# Crystals that contain bismuth: mean nearest-neighbour distance, minimum direct gap and effective hole mass

This table gives mean nearest-neighbour distance, minimum direct gap and effective hole mass for 18 crystals that contain bismuth. They were computed in the unnamed code at the r2SCAN level. Calculations of this kind do not show whether all of these crystals can be made. Some exist only on paper.

| crystal | mean nearest-neighbour distance (Å) | minimum direct gap (eV) | hole mass (mₑ) |
|---|---|---|---|
| InBiC3N6 (R3c) | 1.424 | 3.101 | 2.444 |
| BiVO4 (P4/nbm) | 1.852 | 1.673 | 0.472 |
| AlBiO3 (P6_3/mmc) | 1.963 | 2.016 | 1.222 |
| TaNbBi2O8 (P2) | 2.002 | 2.707 | 0.863 |
| Sr2NbBiO6 (Amm2) | 2.027 | 3.836 | 1.527 |
| NbBiO4 (Cmmm) | 2.040 | 1.680 | 0.377 |
| Li2BiSbO6 (P4/m) | 2.063 | 1.210 | 1.588 |
| TaPb2BiO6 (Amm2) | 2.067 | 2.293 | 0.648 |
| NaHf2BiO6 (R3) | 2.110 | 3.771 | 2.891 |
| TaPb2BiO6 (I4/m) | 2.150 | 2.205 | 0.449 |
| LaLu2BiO6 (P-3m1) | 2.221 | 2.281 | 1.619 |
| AgBiO2 (P4mm) | 2.262 | 0.979 | 0.613 |
| LaMnBiO (P4/nmm) | 2.612 | 0.946 | 0.346 |
| BaCdBiF (P4/nmm) | 2.852 | 0.486 | 0.282 |
| SrAgBiSe3 (P2_1/m) | 2.860 | 1.210 | 1.233 |
| LaNiBi (half-Heusler) | 2.904 | 0.887 | 0.172 |
| Ba2SrCaLi4Bi4 (C2/m) | 3.061 | 0.984 | 0.153 |
| Na6BiSb (P-6m2) | 3.130 | 0.564 | 0.217 |

The effective hole mass and the minimum direct gap tend to rise together: a larger effective hole mass usually goes with a larger minimum direct gap. Li2BiSbO6 and TaPb2BiO6 (Amm2) go against this tendency. The effective hole mass of Li2BiSbO6 is larger (1.588 mₑ against 0.648 mₑ), yet its minimum direct gap is smaller: 1.210 eV against 2.293 eV.

The same holds for SrAgBiSe3 and TaPb2BiO6 (I4/m): although the effective hole mass of SrAgBiSe3 is larger, at 1.233 mₑ against 0.449 mₑ for TaPb2BiO6 (I4/m), the minimum direct gap of SrAgBiSe3 is smaller, at 1.210 eV against 2.205 eV. Sr2NbBiO6 has the largest minimum direct gap, 3.836 eV, while BaCdBiF has the smallest, 0.486 eV.